### Point defects in crystals that contain cadmium and their calculated distance to the site's neighbours and change in volume per atom

The table below lists the distance to the site's neighbours and change in volume per atom of 13 point defects in crystals that contain cadmium, all calculated with MACE-MPA-0 in MACE 0.3.16.

| crystal | crystal structure | defect | mean distance to neighbours (Å) | change in volume (%) |
|---|---|---|---|---|
| ZnCdTe2 | R3m | 25% I | 3.07 | 9.22 |
| NaCdSb | Pnma | 25% Te | 3.29 | 2.78 |
| Li2ZnCdP2 | R3m | 14.3% Bi | 2.98 | 1.63 |
| Cd2SeS | P3m1 | 5.56% Sb | 2.77 | 1.15 |
| Mg2Cd2Te3Se | C2 | 8.33% Sb | 2.77 | 0.51 |
| ThCd2 | P6/mmm | 4.17% In | 2.96 | 0.16 |
| Mg2CdAs2 | P-4m2 | 8.33% Ag | 3.11 | 0.05 |
| Cd4TeSe2S | Pm | 25% As, +2.25% biaxial strain in the (010) plane | 2.62 | -0.18 |
| CdHg6Te5Se2 | R3m | 6.67% Sb | 2.80 | -0.34 |
| Cd6Te2Se3S | P3m1 | 5.56% Ga | 2.61 | -0.62 |
| CdO | rock salt | 12.5% Cr | 2.17 | -1.76 |
| CdTe | zinc blende | S-doped, cell of 32 atoms | 2.62 | -2.27 |
| Zn2CdS3 | P3m1 | Cu-doped, cell of 24 atoms | 2.30 | -2.49 |

Of the crystals listed, ZnCdTe2 with 25% I has the largest change in volume per atom, 9.22 %, and Cu-doped Zn2CdS3 the smallest, -2.49 %. The distance to the site's neighbours and the change in volume per atom go roughly hand in hand: a larger distance to the site's neighbours usually comes with a larger change in volume per atom.

Mg2CdAs2 with 8.33% Ag and Cd2SeS with 5.56% Sb go against this trend. Mg2CdAs2 with 8.33% Ag has the larger distance to the site's neighbours of the two (3.11 Å against 2.77 Å), yet its change in volume per atom, 0.05 %, is smaller than that of Cd2SeS with 5.56% Sb, 1.15 %. ZnCdTe2 with 25% I and Mg2CdAs2 with 8.33% Ag have nearly the same distance to the site's neighbours (3.07 Å and 3.11 Å), but clearly different values of change in volume per atom, 9.22 % and 0.05 %.